All values in the table below are results of calculations with HSE12 in the unnamed plane-wave code. They give the density of states near the Fermi level, change in volume per atom and distance to the site's neighbours of 7 tin-doped crystals.

| crystal | crystal structure | defect | DOS within 0.4 eV of the Fermi level (states/eV per atom) | change in volume (%) | mean distance to neighbours (Å) |
|---|---|---|---|---|---|
| Si2Ge9C | P3m1 | Sn-doped, cell of 36 atoms | 0.0 | 1.789 | 2.560 |
| NiSi | P2_13 | Sn-doped, cell of 32 atoms | 0.2 | 2.914 | 2.542 |
| AlCo2Si2 | P-3m1 | Sn-doped, cell of 45 atoms | 0.2 | 1.525 | 2.423 |
| InPt7 | Fm-3m | Sn-doped, cell of 32 atoms | 0.7 | 0.138 | 2.801 |
| Nb2GaC | P6_3/mmc | Sn-doped, cell of 32 atoms | 0.3 | 1.174 | 3.004 |
| CuPd | CsCl type | Sn-doped, cell of 32 atoms | 0.2 | 1.447 | 2.630 |
| AlPt3 | Cu3Au type | Sn-doped, cell of 32 atoms | 0.4 | 1.364 | 2.801 |

- With respect to the distance to the site's neighbours, the extremes are Sn-doped Nb2GaC at 3.004 Å and Sn-doped AlCo2Si2 at 2.423 Å.
- The distance to the site's neighbours and the change in volume per atom tend to move in opposite directions across the table.
- The tendency does not hold for Sn-doped Si2Ge9C and Sn-doped AlCo2Si2. With a distance to the site's neighbours of 2.560 Å, Sn-doped Si2Ge9C exceeds Sn-doped AlCo2Si2 (2.423 Å), but the change in volume per atom of Sn-doped Si2Ge9C, 1.789 %, is larger than that of Sn-doped AlCo2Si2, 1.525 %.
- Of the crystals listed, 3 contain silicon. Their mean distance to the site's neighbours is 2.508 Å, while that of the others is 2.809 Å.